Here we have 16 crystals that contain silver, and for each of them the density of states near the Fermi level and mean nearest-neighbour distance as calculated with LDA. The calculations were run in SIESTA.

\begin{tabular}{lrr}
\hline
crystal & DOS within 0.2 eV of the Fermi level (states/eV per atom) & mean nearest-neighbour distance (Å) \\
\hline
Ti3AgSe6 (P-3m1) & 0.463 & 2.56 \\
InAg6Sn (P4/mmm) & 0.251 & 2.90 \\
InAg (WC type) & 0.265 & 2.90 \\
Al5CuAg4 (P-6m2) & 0.225 & 2.68 \\
YInAg2 (Heusler) & 0.331 & 2.95 \\
AlAg (Cmmm) & 0.262 & 2.68 \\
CdAg (WC type) & 0.295 & 2.88 \\
NbAgRu2 (Heusler) & 1.182 & 2.69 \\
ZrAg (P4/nmm) & 0.547 & 2.85 \\
SrAgO2 (P4/mmm) & 0.158 & 2.22 \\
Ag2Au3Sn (C2/m) & 0.226 & 2.81 \\
LiAgGe (P6\_3/mmc) & 0.286 & 2.65 \\
Al4CoNi2Ag (P4/mmm) & 0.489 & 2.48 \\
AgAu3Sb (P2/m) & 0.339 & 2.75 \\
Al4CuAg (P4/mmm) & 0.290 & 2.50 \\
In2Ag (C2/m) & 0.362 & 3.03 \\
\hline
\end{tabular}

Knowing the mean nearest-neighbour distance of a crystal in this table tells us little about its density of states near the Fermi level. No crystal in the table exceeds NbAgRu2 in density of states near the Fermi level, which reaches 1.182 states/eV per atom there, and none falls below SrAgO2, at 0.158 states/eV per atom. Compare Al5CuAg4 with NbAgRu2. The mean nearest-neighbour distance is almost equal (2.68 Å against 2.69 Å), while the density of states near the Fermi level is 0.225 states/eV per atom for the one and 1.182 states/eV per atom for the other.